**Values of maximum shift of a host atom and outward shift of the neighbours calculated for gallium vacancies in crystals that contain phosphorus**

The maximum shift of a host atom and outward shift of the neighbours reported here for 17 gallium vacancies in crystals that contain phosphorus are calculated values. They were obtained with VASP, using PBEsol.

\begin{tabular}{lrrrr}
\hline
crystal & crystal structure & defect & max. shift of a host atom (Å) & mean outward shift of neighbours (Å) \\
\hline
Ga2SbP & R3m & Ga vacancy (next to 3 P and 1 Sb), cell of 31 atoms & 2.06 & -0.492 \\
Ga6AsP5 & P3m1 & Ga vacancy (site 6 of 6), cell of 35 atoms & 0.37 & -0.331 \\
Al3Ga3As4P2 & P3m1 & Ga vacancy (site 1 of 3), cell of 35 atoms & 0.36 & -0.324 \\
Ga6Sb3AsP2 & Pm & Ga vacancy (site 1 of 6), cell of 23 atoms & 0.44 & -0.312 \\
Al2Ga6AsP7 & P3m1 & Ga vacancy (site 5 of 6), cell of 47 atoms & 0.48 & -0.274 \\
Ga2AsP & Cmm2 & Ga vacancy (site 4 of 4), cell of 31 atoms & 0.35 & -0.252 \\
Ga2InSb2P & Imm2 & Ga vacancy (next to 2 P and 2 Sb), cell of 29 atoms & 0.48 & -0.241 \\
AlGa3AsP3 & R3m & Ga vacancy (site 2 of 3), cell of 31 atoms & 0.27 & -0.238 \\
Ga3InAsP3 & Cm & Ga vacancy (site 3 of 3), cell of 31 atoms & 0.28 & -0.221 \\
GaInP2 & Pm & Ga vacancy (site 3 of 3), cell of 23 atoms & 0.28 & -0.185 \\
AlGa2As2P & Pm & Ga vacancy (site 2 of 4), cell of 23 atoms & 0.21 & -0.180 \\
GaIn2P3 & P3m1 & Ga vacancy, cell of 23 atoms & 0.50 & -0.165 \\
AlGaAsP & Pmm2 & Ga vacancy, cell of 31 atoms & 0.27 & -0.157 \\
Ga5SbAs2P2 & R3m & Ga vacancy (next to 4 P), cell of 29 atoms & 0.32 & -0.123 \\
AlGa5P6 & Pm & Ga vacancy (site 4 of 5), cell of 23 atoms & 0.18 & -0.120 \\
GaAlP2 & Pm & Ga vacancy (site 3 of 3), cell of 23 atoms & 0.16 & -0.084 \\
Al2Ga2PN3 & P3m1 & Ga vacancy (4-fold site), cell of 31 atoms & 0.24 & 0.132 \\
\hline
\end{tabular}

Of the crystals listed, the Ga vacancy in Ga2SbP has the largest maximum shift of a host atom (2.06 Å) and the Ga vacancy in GaAlP2 the smallest maximum shift of a host atom (0.16 Å). The maximum shifts of a host atom and outward shifts of the neighbours in the table are broadly anticorrelated: crystals with a larger maximum shift of a host atom mostly show a smaller outward shift of the neighbours. This trend is not followed by the Ga vacancy in GaIn2P3 and the Ga vacancy in Ga2AsP. For the Ga vacancy in GaIn2P3, the maximum shift of a host atom is 0.50 Å and the outward shift of the neighbours is -0.165 Å, while for the Ga vacancy in Ga2AsP they are 0.35 Å and -0.252 Å. Thus the maximum shift of a host atom of the Ga vacancy in GaIn2P3 is larger, but its outward shift of the neighbours is larger. The 4 crystals that contain antimony have a mean maximum shift of a host atom of 0.82 Å, whereas the mean for the remaining crystals is 0.30 Å.